Here we look at 17 crystals that contain gallium. For each one, the table gives the effective hole mass and minimum direct gap as calculated with LDA using GPAW. These calculations start from structures that had already been relaxed with PBEsol.

```json
[
  {"crystal": "Ga4As3P (Pc)", "hole mass (mₑ)": 0.097, "minimum direct gap (eV)": 0.646},
  {"crystal": "AlGaInAs3 (Cm)", "hole mass (mₑ)": 0.075, "minimum direct gap (eV)": 0.402},
  {"crystal": "AlGa2BN4 (Pm)", "hole mass (mₑ)": 0.622, "minimum direct gap (eV)": 3.054},
  {"crystal": "Ga5As3P2 (Imm2)", "hole mass (mₑ)": 0.119, "minimum direct gap (eV)": 0.839},
  {"crystal": "GaB2P3 (Imm2)", "hole mass (mₑ)": 0.281, "minimum direct gap (eV)": 0.768},
  {"crystal": "ScAlGa2O6 (Cm)", "hole mass (mₑ)": 2.526, "minimum direct gap (eV)": 3.494},
  {"crystal": "Al3GaO6 (Cm)", "hole mass (mₑ)": 0.753, "minimum direct gap (eV)": 3.316},
  {"crystal": "Ga3As2P (Pmm2)", "hole mass (mₑ)": 0.112, "minimum direct gap (eV)": 0.735},
  {"crystal": "GaAlP2 (R3m)", "hole mass (mₑ)": 0.258, "minimum direct gap (eV)": 1.757},
  {"crystal": "AlGa3O6 (Cm)", "hole mass (mₑ)": 3.182, "minimum direct gap (eV)": 2.711},
  {"crystal": "Al2Ga3InN6 (P31m)", "hole mass (mₑ)": 0.513, "minimum direct gap (eV)": 2.204},
  {"crystal": "AlGa2AsP2 (I-4m2)", "hole mass (mₑ)": 0.204, "minimum direct gap (eV)": 1.307},
  {"crystal": "Al2GaAsP2 (Cm)", "hole mass (mₑ)": 0.247, "minimum direct gap (eV)": 1.477},
  {"crystal": "GaBSbP (P3m1)", "hole mass (mₑ)": 0.237, "minimum direct gap (eV)": 0.929},
  {"crystal": "Li2Ga2TeO3 (C2)", "hole mass (mₑ)": 1.394, "minimum direct gap (eV)": 1.840},
  {"crystal": "Ga3AlN4 (Amm2)", "hole mass (mₑ)": 0.444, "minimum direct gap (eV)": 2.393},
  {"crystal": "GaAlN2 (Pmc2_1)", "hole mass (mₑ)": 0.611, "minimum direct gap (eV)": 3.134}
]
```

Next, compare minimum direct gap and effective hole mass. In this table, a larger minimum direct gap usually goes along with a larger effective hole mass. Looking closely, Al3GaO6 and AlGa3O6 do not fit the pattern. The minimum direct gap is 3.316 eV for Al3GaO6 and 2.711 eV for AlGa3O6, while the effective hole mass is 0.753 mₑ for Al3GaO6 and 3.182 mₑ for AlGa3O6, so the effective hole mass of Al3GaO6 is smaller. On average, the effective hole mass is 1.964 mₑ for the 4 crystals that contain oxygen and 0.294 mₑ for the remaining ones.